**Tabulated electron affinity, ionisation energy, mean nearest-neighbour distance and surface energy of films with (010) faces that contain nitrogen**

For 16 films with (010) faces that contain nitrogen, the electron affinity, ionisation energy, mean nearest-neighbour distance and surface energy were calculated with PBEsol in Quantum ESPRESSO. The results are given in the following table.

| crystal | crystal structure | film | electron affinity (eV) | ionisation energy (eV) | mean nearest-neighbour distance (Å) | surface energy (J/m²) |
|---|---|---|---|---|---|---|
| GaPN2O(010) | Cm | 8.8 Å | 4.36 | 7.179 | 1.636 | 2.135 |
| YScIn2N4(010) | C2/m | 6.7 Å | 3.78 | 4.084 | 2.152 | 2.002 |
| Y2Sc3N5(010) | Immm | 4.7 Å | 2.69 | 3.108 | 2.161 | 1.132 |
| YSc2N3(010) | Immm | 4.6 Å | 2.71 | 3.128 | 2.151 | 1.142 |
| MgGeN2(010) | Pna2_1 | 6.6 Å | 3.44 | 5.474 | 1.860 | 1.782 |
| AlGaInN3(010) | Cm | 9.7 Å | 4.32 | 5.511 | 1.908 | 1.820 |
| Si2GeN4(010) | P2_1/m | 4.4 Å | 5.24 | 5.952 | 1.700 | 2.740 |
| B4PN3(010) | Cm | 4.1 Å | 4.59 | 6.153 | 1.541 | 1.190 |
| ZnSiN2(010) | Pna2_1 | 6.2 Å | 3.71 | 6.119 | 1.755 | 2.150 |
| Al3Ga2InN6(010) | Cm | 14.4 Å | 3.95 | 6.091 | 1.893 | 2.081 |
| Al2B2PN3(010) | Cm | 5.4 Å | 3.09 | 4.937 | 1.556 | 1.156 |
| GaAl3N4(010) | Cm | 6.3 Å | 3.37 | 5.911 | 1.832 | 2.248 |
| Ga3InN4(010) | Cm | 6.5 Å | 4.44 | 5.692 | 1.909 | 1.598 |
| Y2AlGaN4(010) | Cm | 8.7 Å | 2.16 | 3.608 | 1.961 | 0.819 |
| AlGa2N3(010) | Imm2 | 14.2 Å | 3.82 | 5.936 | 1.892 | 1.952 |
| YSc5N6(010) | Cmmm | 6.8 Å | 3.65 | 3.785 | 2.227 | 1.497 |

- At 5.24 eV, the electron affinity of Si2GeN4(010) is the largest in this set. That of Y2AlGaN4(010), at 2.16 eV, is the smallest.
- In general, crystals with a larger electron affinity also have a higher ionisation energy, although the relation is not strict.
- One exception is Ga3InN4(010), compared with ZnSiN2(010). Although the electron affinity of Ga3InN4(010) is larger (4.44 eV against 3.71 eV), its ionisation energy (5.692 eV) is lower than that of ZnSiN2(010) (6.119 eV).
- The 5 crystals that contain yttrium have a mean electron affinity of 3.00 eV, compared with 4.03 eV for the remaining crystals.
- ZnSiN2(010) and YSc5N6(010) have almost equal electron affinities, 3.71 eV and 3.65 eV. Their ionisation energies, however, are clearly different: 6.119 eV and 3.785 eV.